**Computed defect formation energy and maximum shift of a host atom for point defects in crystals that contain copper**

The following table gives calculated defect formation energy and maximum shift of a host atom for 10 point defects in crystals that contain copper. The calculations used PET-OMAD-S and were carried out in UPET 0.3.1.

```
crystal     crystal structure                                             defect  defect formation energy (eV)  max. shift of a host atom (Å)
YAl8Cu4                I4/mmm        Al vacancy (10-fold site), cell of 25 atoms                          0.68                           0.19
TlCu2Te2               I4/mmm                  Cu interstitial, cell of 26 atoms                          0.27                           0.40
Ga2Cu2Se3S                 C2         Se vacancy (site 1 of 2), cell of 31 atoms                          2.38                           0.60
Al6CuPt2                P-3m1                  Cu interstitial, cell of 37 atoms                         -0.40                           0.08
CuGeAs           half-Heusler                   N interstitial, cell of 25 atoms                          1.28                           0.50
Al4CuRu                P4/mmm                       Cu vacancy, cell of 23 atoms                          1.17                           0.07
CaCuO2                 P4/mmm                Ca-on-Cu antisite, cell of 32 atoms                         -2.85                           0.22
LiIn2CuSe4                I-4                Cu-on-Li antisite, cell of 32 atoms                          1.75                           0.10
Ga4InCu3O8               Pmm2  In-on-Ga antisite (site 1 of 2), cell of 32 atoms                          1.49                           0.13
TiCu                   P4/nmm                       Ti vacancy, cell of 31 atoms                          2.93                           0.09
```

There is no clear connection here between maximum shift of a host atom and defect formation energy. The mean maximum shift of a host atom is 0.11 Å among the 3 crystals that contain aluminium and 0.29 Å among those that do not. The largest maximum shift of a host atom in the table belongs to the Se vacancy in Ga2Cu2Se3S, and the smallest maximum shift of a host atom belongs to the Cu vacancy in Al4CuRu.

All defects here are neutral. Their energies refer to atoms exchanged with the pure elements.